For 10 crystals that contain indium, we calculated the formation energy and density of states near the Fermi level with r2SCAN, using the unnamed code. The results are collected in the table below.

| crystal | structure | formation energy (eV/atom) | DOS within 0.2 eV of the Fermi level (states/eV per atom) |
|---|---|---|---|
| In2Cu3Ag | P3m1 | 0.202 | 0.312 |
| InCu | R-3m | 0.178 | 0.396 |
| AlIn3 | P4/mmm | 0.107 | 0.467 |
| In2AuSn2 | C222 | -0.081 | 0.354 |
| InCuAuSn | P3m1 | -0.137 | 0.314 |
| In2Au2PdSb | R3m | -0.185 | 0.397 |
| In2Ni3Sn | P-6m2 | -0.241 | 0.494 |
| ZrIn3N4 | Pm-3m | -0.282 | 0.275 |
| In2FeF4 | I4/mmm | -1.922 | 0.563 |
| CrIn2F4 | I4/mmm | -2.114 | 0.332 |

The data give no clear sign that the density of states near the Fermi level depends on the formation energy. The highest density of states near the Fermi level in the table belongs to In2FeF4 (0.563 states/eV per atom), and the lowest to ZrIn3N4 (0.275 states/eV per atom).